The table gives calculated values of the ionisation energy and band gap for 10 films that contain cadmium. The calculations were done in GPAW with HSE06@PBE. Before these calculations, the crystal structures were relaxed with PBEsol, which is another method.

| crystal | crystal structure | film | ionisation energy (eV) | band gap (eV) |
|---|---|---|---|---|
| Cd4SbPCl2(11-20) | – | 9 Å, Sb at the surface | 5.43 | 1.46 |
| ZnCdTe2(110) | – | 9 Å, Te at the surface | 5.68 | 2.38 |
| ZnCd2SeS2(100) | I-4m2 | 6.1 Å | 6.21 | 2.46 |
| MgCd2O3(11-20) | P3m1 | 3.4 Å | 6.83 | 3.13 |
| Cd2SeS(11-20) | P3m1 | 8.4 Å | 6.58 | 2.57 |
| Mg4CdO5(10-10) | – | 14 Å, Cd at the surface | 6.64 | 2.89 |
| MgCdSeS(11-20) | R3m | 8.3 Å | 6.67 | 3.02 |
| CdTe(110) | zinc blende | 18.4 Å | 5.62 | 1.84 |
| Zn2Cd2Te3S(11-20) | – | 9 Å, S at the surface | 5.88 | 2.15 |
| Zn2CdTe3(100) | I-4m2 | 11.0 Å | 5.59 | 2.30 |

Among these crystals, the ionisation energy is highest for MgCd2O3(11-20) (6.83 eV) and lowest for Cd4SbPCl2(11-20) (5.43 eV). On the whole, the ionisation energy tends to be higher where the band gap is larger. ZnCdTe2(110) and Zn2Cd2Te3S(11-20) go against this tendency. ZnCdTe2(110) has the larger band gap of the two (2.38 eV against 2.15 eV), but its ionisation energy (5.68 eV) is lower than that of Zn2Cd2Te3S(11-20) (5.88 eV). For the crystals that contain magnesium, 3 in total, the mean ionisation energy is 6.71 eV. For the rest it is 5.86 eV.